This table contains calculated formation energy, density and mean nearest-neighbour distance for 19 crystals of space group P-3m1. Method: PBE. Code: VASP 6.6.1. Unlike the other columns, the mean atomic mass requires no calculation beyond the formula.

| crystal | formation energy (eV/atom) | density (g/cm³) | mean atomic mass (u) | mean nearest-neighbour distance (Å) |
|---|---|---|---|---|
| Rb3I2Br | -1.68 | 3.3 | 98.35 | 3.641 |
| ZrNbN2 | -1.38 | 7.7 | 53.04 | 2.244 |
| HfCu2GeO4 | -1.38 | 6.6 | 55.28 | 1.922 |
| CsLi3S2 | -1.03 | 1.8 | 36.31 | 2.510 |
| Cu2GePbO4 | -0.73 | 6.4 | 58.86 | 1.934 |
| EuCd2As2 | -0.63 | 6.8 | 105.32 | 2.829 |
| NbMo3N4 | -0.57 | 8.8 | 54.60 | 2.189 |
| Ni7IrSi4 | -0.50 | 8.7 | 59.62 | 2.348 |
| Lu2ScGa9 | -0.47 | 7.7 | 85.20 | 2.925 |
| CdSn2Se3 | -0.44 | 6.1 | 97.79 | 2.961 |
| YAl2Si2 | -0.39 | 3.3 | 39.81 | 2.601 |
| MgMn2Te3 | -0.36 | 5.7 | 86.16 | 2.910 |
| Co2NiGe6 | -0.16 | 7.3 | 68.04 | 2.445 |
| CuAu2Sn3 | -0.15 | 10.1 | 135.60 | 2.752 |
| Fe5CoSe6 | -0.09 | 7.1 | 67.67 | 2.488 |
| LiZnSn2 | -0.08 | 5.7 | 77.44 | 2.784 |
| Fe2Pd | 0.08 | 9.0 | 72.70 | 2.623 |
| Na3AsP2H18 | 0.17 | 1.7 | 9.33 | 1.659 |
| LiAgGe2B2 | 0.28 | 5.3 | 46.95 | 2.315 |

Rb3I2Br has the largest mean nearest-neighbour distance in the table, 3.641 Å. The smallest is that of Na3AsP2H18, 1.659 Å. The table shows a broad positive relation between mean atomic mass and mean nearest-neighbour distance: a higher mean atomic mass usually accompanies a larger mean nearest-neighbour distance. An exception is Cu2GePbO4: its mean atomic mass is higher than that of CsLi3S2 (58.86 u against 36.31 u), yet its mean nearest-neighbour distance is smaller (1.934 Å against 2.510 Å). HfCu2GeO4 and YAl2Si2 also depart from the tendency. HfCu2GeO4 has the higher mean atomic mass (55.28 u against 39.81 u), but its mean nearest-neighbour distance, 1.922 Å, is smaller than that of YAl2Si2, 2.601 Å.

Volumes calculated with PBE are usually slightly larger than measured ones. The densities are correspondingly slightly too low.